## Table of Young's modulus and elastic constant C44: crystals that contain manganese

We calculated the Young's modulus and elastic constant C44 of 9 crystals that contain manganese with SevenNet-l3i5, using SevenNet 0.13.0. The results are collected in the table.

| crystal | structure | Young's modulus (GPa) | C44 (GPa) |
|---|---|---|---|
| MnCoP | P-62m | 175.11 | 100 |
| MnFe3CoNi3 | P-4m2 | 155.56 | 115 |
| MnPt | P4/mmm | 138.30 | 90 |
| MnCrAs2 | P-3m1 | 128.82 | 70 |
| V2MnFe | P4/mmm | 117.08 | 36 |
| Gd2MnFeSi2 | P-4m2 | 109.48 | 43 |
| Mn2AlInCd2Cu2 | P4mm | 70.19 | 37 |
| MnCrSe2 | P4/mmm | 63.16 | 20 |
| MnCdS2 | P-3m1 | 32.79 | 4 |

Of the crystals in the table, MnFe3CoNi3 has the highest elastic constant C44 (115 GPa) and MnCdS2 the lowest (4 GPa). On the whole, a higher elastic constant C44 goes together with a higher Young's modulus in this table. Compare MnFe3CoNi3 with MnCoP. The elastic constant C44 of MnFe3CoNi3 is higher (115 GPa against 100 GPa), while its Young's modulus is lower (155.56 GPa against 175.11 GPa), contrary to the tendency.